The following table gives calculated values of effective electron mass, effective hole mass, volume per atom and lattice parameter b for 9 crystals of space group P2/m that contain nitrogen. All calculations used PBEsol and were run in Quantum ESPRESSO.

| crystal | electron mass (mₑ) | hole mass (mₑ) | volume per atom (Å³) | b (Å) |
|---|---|---|---|---|
| Li4LaNbN4 | 0.5 | 0.49 | 11.1 | 3.304 |
| YSc2Al3N6 | 0.3 | 0.30 | 10.8 | 3.082 |
| YSc2InN4 | 0.3 | 0.40 | 12.3 | 3.273 |
| Y3Sc2InN6 | 0.2 | 0.46 | 13.0 | 3.333 |
| Sc5InN6 | 0.3 | 0.43 | 11.4 | 3.185 |
| Y6ScInN8 | 0.2 | 0.42 | 13.7 | 3.390 |
| YAl5N6 | 0.4 | 0.51 | 9.4 | 2.983 |
| Y2ScInN4 | 0.3 | 0.40 | 13.1 | 3.345 |
| YSc2GaN4 | 0.2 | 0.32 | 11.6 | 3.196 |

- A larger volume per atom mostly goes with a larger lattice parameter b in this table.
- Compare YSc2GaN4 and Li4LaNbN4: the volume per atom is 11.6 Å³ for YSc2GaN4 and 11.1 Å³ for Li4LaNbN4, so YSc2GaN4 has the larger volume per atom. Its lattice parameter b, however, is smaller: 3.196 Å against 3.304 Å.
- The 5 crystals that contain indium have a mean lattice parameter b of 3.305 Å. The others have a mean of 3.141 Å.
- Of all entries, Y6ScInN8 has the largest lattice parameter b (3.390 Å) and YAl5N6 the smallest (2.983 Å).

Whether every crystal in the list can be made is not decided by such calculations. Some of them are purely hypothetical.